**Log entry: minimum optical phonon frequency, Grüneisen parameter and bulk modulus of crystals of two elements**

Calculated values, PET-OMAD-S in UPET 0.3.1: minimum optical phonon frequency, Grüneisen parameter and bulk modulus for 14 crystals of two elements, one row per crystal.

```
crystal	structure	min. optical phonon at Γ (cm⁻¹)	Grüneisen parameter at 300 K	bulk modulus (GPa)
MgTe	R3m	32.10	0.15	38
Si5Ge	I-4m2	105.70	0.37	84
HfS2	P2_1/c	70.97	0.58	68
Zr2Fe	I4/mcm	95.92	1.16	117
Bi4Te3	R-3m	35.45	1.17	35
CaH2	Pnma	121.22	1.23	48
RuS2	Pa-3	172.55	1.47	173
LaSi	Pnma	81.51	1.57	66
TaW3	Cmmm	87.47	1.64	262
TaMo	Cmmm	159.77	1.69	218
ScPd3	Cu3Au type	138.25	1.70	147
AlNi	C2/m	146.93	1.77	153
ZnPt3	Cu3Au type	110.78	2.30	214
IrRu2	CdI2 type	113.60	2.38	335
```

On the whole the Grüneisen parameter goes up with the bulk modulus, with some exceptions. Si5Ge and Bi4Te3 do not fit the trend: bulk modulus 84 GPa against 35 GPa, yet Grüneisen parameter 0.37 against 1.17, so the Grüneisen parameter of Si5Ge is smaller. There is one more case of this kind. Although the bulk modulus of Zr2Fe (117 GPa) is higher than that of LaSi (66 GPa), the Grüneisen parameter of Zr2Fe is smaller, 1.16 compared with 1.57 for LaSi.